Values of band gaps for crystals that contain oxygen

The 13 crystals that contain oxygen below are listed with their band gaps, computed by LDA in VASP. Unlike the other columns, the mean atomic mass requires no calculation beyond the formula.

| crystal | band gap (eV) | mean atomic mass (u) |
|---|---|---|
| BiBrO (P4/nmm) | 2.02 | 101.6 |
| Ag3O (P-31m) | 0.00 | 84.9 |
| EuO (rock salt) | 0.00 | 84.0 |
| La2O3 (P-3m1) | 3.75 | 65.2 |
| KTaO3 (cubic perovskite) | 2.12 | 53.6 |
| SrO (Cm) | 3.39 | 51.8 |
| BaTiO3 (cubic perovskite) | 1.79 | 46.6 |
| CaO (rock salt) | 3.43 | 28.0 |
| SiO2 (C2/c) | 5.52 | 20.0 |
| SiO2 (P4_32_12) | 5.47 | 20.0 |
| SiO2 (P4_2/mnm) | 5.67 | 20.0 |
| SiO2 (P4_12_12) | 5.51 | 20.0 |
| H4CN2O (P1) | 3.81 | 7.5 |

A higher mean atomic mass mostly goes with a smaller band gap in these crystals. The trend does not hold for La2O3 relative to BaTiO3: mean atomic mass 65.2 u against 46.6 u, band gap 3.75 eV against 1.79 eV. The crystal with the higher mean atomic mass thus has the larger band gap. The 4 crystals that contain silicon have a mean band gap of 5.54 eV, the remaining ones 2.26 eV.